Here we look at 14 films that contain aluminium. For each one, HSE06@PBE calculations in GPAW gave the electron affinity and minimum direct gap shown in the table. The crystal structures were relaxed beforehand with another method, PBEsol.

| crystal | crystal structure | film | electron affinity (eV) | minimum direct gap (eV) |
|---|---|---|---|---|
| Al2In3As5(100) | Imm2 | 6.3 Å | 4.5 | 1.165 |
| Al2GaInP4(010) | Cm | 5.9 Å | 4.8 | 1.210 |
| Al2BSbAs2(100) | Imm2 | 7.8 Å | 4.2 | 1.379 |
| InAlN2(11-20) | R3m | 4.9 Å | 4.2 | 1.696 |
| Al2Ga4BiSbP4(11-20) | – | 8 Å, Bi at the surface | 3.7 | 1.829 |
| Al2AsP(010) | Pmc2_1 | 20.4 Å | 3.7 | 2.342 |
| AlBPN(11-20) | R3m | 6.3 Å | 3.5 | 2.577 |
| AlAgO2(11-20) | R-3m | 8.6 Å | 3.4 | 2.795 |
| YAl2N3(110) | Cmc2_1 | 10.0 Å | 1.5 | 3.074 |
| AlInO3(11-20) | R3c | 7.7 Å | 4.5 | 3.308 |
| GaAl3N4(11-20) | P3m1 | 7.8 Å | 2.9 | 3.685 |
| Al5Ga2N7(110) | – | 11 Å, Ga at the surface | 3.1 | 3.885 |
| Li3Al2GaO6(010) | C2/m | 4.3 Å | 2.7 | 4.052 |
| YAlO3(11-20) | P3m1 | 9.9 Å | 2.2 | 5.048 |

Al2GaInP4(010) has the largest electron affinity, 4.8 eV, and YAl2N3(110) the smallest, 1.5 eV. In most cases a crystal with a larger minimum direct gap than another has a smaller electron affinity. Not every pair follows this. For AlInO3(11-20) and Al2Ga4BiSbP4(11-20) the minimum direct gap is 3.308 eV and 1.829 eV, and the electron affinity is 4.5 eV and 3.7 eV, so AlInO3(11-20) has the larger minimum direct gap but the larger electron affinity. Take the 4 crystals that contain indium. Their mean electron affinity is 4.5 eV, against 3.1 eV for the others.